## Calculated band gap and mean nearest-neighbour distance of crystals of space group Imma

Listed below are 7 crystals of space group Imma, each with its band gap and mean nearest-neighbour distance as calculated with PBEsol in GPAW 26.7.0.

| crystal | band gap (eV) | mean nearest-neighbour distance (Å) |
|---|---|---|
| MgH2 | 2.9 | 1.849 |
| CdTiO3 | 2.0 | 2.002 |
| TiHgO3 | 1.4 | 2.015 |
| ZrHfH4 | 0.0 | 2.037 |
| SrSnO3 | 1.9 | 2.143 |
| TiTaC2 | 0.0 | 2.182 |
| AlCuAg | 0.0 | 2.598 |

In general, a larger band gap goes with a smaller mean nearest-neighbour distance, though not in every case. For SrSnO3, the band gap of 1.9 eV exceeds the 1.4 eV of TiHgO3, yet its mean nearest-neighbour distance is larger, 2.143 Å against 2.015 Å, contrary to the trend. Averaged over the 3 crystals that contain oxygen, the band gap comes to 1.8 eV, while the others average 0.7 eV.